Listed below are the minimum direct gap, density and volume per atom of 9 crystals of space group C2/m, as obtained from calculations at the PBE level with VASP. The mean atomic mass is determined by the formula of each crystal and is therefore independent of the calculations.

```
crystal    minimum direct gap (eV)  mean atomic mass (u)  density (g/cm³)  volume per atom (Å³)
La2O3                        3.729                 65.16            6.399                16.910
Ba2BiSbO6                    2.568                 70.14            7.214                16.145
Na5LiF6                      6.305                 19.66            2.675                12.204
Mn4HgO8                      0.316                 42.18            3.765                18.601
Sr2TaInO6                    3.768                 56.70            6.792                13.862
HfSi3O8                      3.418                 32.56            5.931                 9.117
ZnPtSe2                      0.971                104.60            8.027                21.638
Si                           0.531                 28.09            2.197                21.227
Sn3Pb4Te7                    0.369                148.44            7.176                34.349
```

Of all entries, Sn3Pb4Te7 has the largest volume per atom and HfSi3O8 the smallest volume per atom, at 34.349 Å³ and 9.117 Å³ respectively. In the majority of cases, the crystals of larger volume per atom are those of smaller minimum direct gap. One departure from the trend concerns Sr2TaInO6 and HfSi3O8. With 13.862 Å³ against 9.117 Å³, Sr2TaInO6 has the larger volume per atom, but its minimum direct gap (3.768 eV) is larger than that of HfSi3O8 (3.418 eV). Averaged over the 5 crystals that contain oxygen, the volume per atom is 14.927 Å³. The remaining crystals average 22.355 Å³.